The band gap and ionisation energy of films that contain hydrogen

In the following table you will find 15 films that contain hydrogen together with their band gap and ionisation energy. All of these numbers were calculated with PBE in CP2K. For the structures themselves I relied on a prior relaxation with PBEsol.

```
crystal         crystal structure                              film  band gap (eV)  ionisation energy (eV)
AlHO2(010)                   Pnma                             4.3 Å          3.883                    8.56
GaHO2(010)                   Pnma                             7.4 Å          2.576                    6.71
Li2HCl(11-20)                R-3m                             8.3 Å          3.640                    5.45
CaH2(010)                    Pnma                             3.5 Å          3.358                    5.13
KHS(010)                   P2_1/m                             4.9 Å          3.137                    4.97
PbHCl(11-20)             P6_3/mmc                             3.9 Å          1.236                    4.91
Si4H(111)                       –  13 Å, H-capped, H at the surface          1.079                    4.75
BaHCl(100)                 P4/nmm                            10.9 Å          3.377                    4.59
Si2Ge2H(010)                    –  13 Å, H-capped, H at the surface          0.531                    4.41
Na4H3F(110)                P4/mmm                             4.7 Å          3.515                    4.29
Rb4HCl3(110)               P4/mmm                             6.5 Å          3.132                    3.97
NaLiH4N2(010)                Fdd2                            10.5 Å          2.352                    3.86
BaAlSiH(11-20)               P3m1                             4.3 Å          0.559                    3.71
LaH3(110)                   Fm-3m                             5.8 Å          0.652                    2.51
K4NiPtH4(110)              P4/mmm                            11.4 Å          0.234                    2.26
```

I find the highest ionisation energy for AlHO2(010), 8.56 eV, and the lowest for K4NiPtH4(110), 2.26 eV. A larger band gap usually goes with a higher ionisation energy here. The tendency does not hold for Na4H3F(110) and GaHO2(010). The band gap of Na4H3F(110) is 3.515 eV and that of GaHO2(010) is 2.576 eV, but the ionisation energy of Na4H3F(110), 4.29 eV, is lower than the 6.71 eV of GaHO2(010).